## Tin-doped crystals, calculated maximum gap near the Fermi level, change in volume per atom and substitution energy

This table holds calculated maximum gap near the Fermi level, change in volume per atom and substitution energy of 12 tin-doped crystals. Method: LDA, program: CP2K.

```
crystal    crystal structure                      defect  max. gap near the Fermi level (eV)  change in volume (%)  substitution energy (eV)
ZnS                   P6_3mc  Sn-doped, cell of 32 atoms                               0.666                   3.2                      2.64
CdP2                  Pna2_1  Sn-doped, cell of 24 atoms                               0.765                   3.0                      1.30
CaCd2P2                P-3m1  Sn-doped, cell of 30 atoms                               0.450                   2.1                      1.61
Al2SbAs                 C222  Sn-doped, cell of 24 atoms                               0.638                   1.8                      1.37
GeO2                P4_2/mnm  Sn-doped, cell of 48 atoms                               1.856                   1.8                      0.91
GaBAs2                   R3m  Sn-doped, cell of 28 atoms                               0.246                   1.7                      1.76
Si7Ge                   P3m1  Sn-doped, cell of 32 atoms                               0.293                   1.5                      0.61
SiGe2                  I-4m2  Sn-doped, cell of 30 atoms                               0.452                   1.5                      0.31
AlInP2                   R3m  Sn-doped, cell of 28 atoms                               1.177                  −0.1                      1.14
ScInN2                 P-3m1  Sn-doped, cell of 36 atoms                               0.568                  −0.1                      0.35
Al2GaInP4              P-42m  Sn-doped, cell of 32 atoms                               1.403                  −0.2                      1.22
BiIO                  P4/nmm  Sn-doped, cell of 24 atoms                               0.559                  −1.0                      0.39
```

Sn-doped ZnS has the highest substitution energy in the table, 2.64 eV, and Sn-doped SiGe2 the lowest, 0.31 eV. Crystals with a larger change in volume per atom mostly have a higher substitution energy as well. The trend fails for Sn-doped SiGe2 against Sn-doped Al2GaInP4. Change in volume per atom: 1.5 % and −0.2 %. Substitution energy: 0.31 eV and 1.22 eV. So Sn-doped SiGe2 has the larger change in volume per atom, yet its substitution energy is lower. Split by whether they contain germanium, the crystals give mean substitution energy values of 0.61 eV (3 crystals) and 1.31 eV (the rest). The defects carry no charge. Atoms removed or added are exchanged with the pure elements.